**Table of Poisson's ratio, lattice parameter a and formation energy for crystals with the Heusler structure**

For 14 crystals with the Heusler structure, the Poisson's ratio, lattice parameter a and formation energy were calculated with PBEsol, using VASP, and are summarised in the table. Unlike the other values, the mean atomic mass was not calculated but taken from the formula.

```
crystal,mean atomic mass (u),Poisson's ratio,a (Å),formation energy (eV/atom)
LaTlHg2,186.12,0.390,7.43,-0.4857
Y2TlAg,122.52,0.318,7.34,-0.4157
TmInAg2,124.87,0.386,6.89,-0.3383
Li2CdPb,83.37,0.282,6.74,-0.2914
Li2CdSn,61.25,0.290,6.61,-0.3482
AgPd2Bi,132.42,0.412,6.56,-0.1993
LuRu2Sn,123.95,0.312,6.46,-0.3825
LiIn2Rh,84.87,0.322,6.43,-0.4420
TiTaRu2,107.74,0.357,6.19,-0.5289
LiGa2Rh,62.32,0.346,5.99,-0.5682
LiAl2Rh,40.95,0.285,5.98,-0.7049
LiAlCu2,40.25,0.292,5.82,-0.2101
ZnNi2Cu,61.58,0.345,5.63,-0.1295
CrAlFe2,47.67,0.281,5.60,-0.2000
```

On the whole, the Poisson's ratio is higher where the mean atomic mass is higher, although the tendency is not strict. An exception is seen for LuRu2Sn and LiGa2Rh: LuRu2Sn has the higher mean atomic mass of the two (123.95 u against 62.32 u), yet its Poisson's ratio is lower (0.312 against 0.346).